**Debye temperature and longitudinal speed of sound of crystals of four elements**

We calculated the Debye temperature and longitudinal speed of sound of 17 crystals of four elements with PET-MAD-S 1.6 in UPET. The results are collected in the table below. Unlike the other columns, the mean atomic mass is fixed by the formula and needs no calculation.

```
crystal,structure,mean atomic mass (u),elastic Debye temperature (K),longitudinal speed of sound (km/s)
Cs3Bi2AsF18,P-3,51.40,150,2.2
Cd4TeSe2S,Cm,95.91,178,3.5
AlIn3Sb2P2,Cm,84.61,253,4.3
Mg2Cd2TeS3,Pm,62.15,231,4.3
Y3Ag3Si2Pb,P-6,94.86,295,4.4
BeAg2SnS4,I-42m,58.96,270,4.5
Ga6Sb3As2P,Pm,80.37,296,4.5
Ca3Ag3As2P,P-6,69.41,325,4.7
MgZn5Se3S3,P3m1,57.02,306,4.8
Si2Ge2SnC,P3m1,55.36,417,5.8
Sc2Cu3Ru3C2,Pmmm,60.78,430,5.9
ZrTi2Ta2N5,R3m,61.89,532,6.4
Be2GaCuS4,I-42m,34.94,480,6.6
Ti4AlInN2,P-3m1,45.16,600,7.1
Si4GePbN8,Pm,36.02,580,7.4
Zr2Nb3C2N3,I4mm,52.72,615,7.4
Mg4SiGe3N8,P1,28.45,713,8.4
```

Mg4SiGe3N8 has the highest longitudinal speed of sound, 8.4 km/s. Cs3Bi2AsF18 has the lowest, 2.2 km/s. Crystals with a higher Debye temperature mostly have a higher longitudinal speed of sound as well. This is a tendency, not a strict rule. Y3Ag3Si2Pb and BeAg2SnS4 do not follow this tendency. Y3Ag3Si2Pb has the higher Debye temperature (295 K against 270 K), but its longitudinal speed of sound is lower (4.4 km/s against 4.5 km/s). For the 5 crystals that contain nitrogen, the mean longitudinal speed of sound is 7.3 km/s, compared with 4.6 km/s for the others.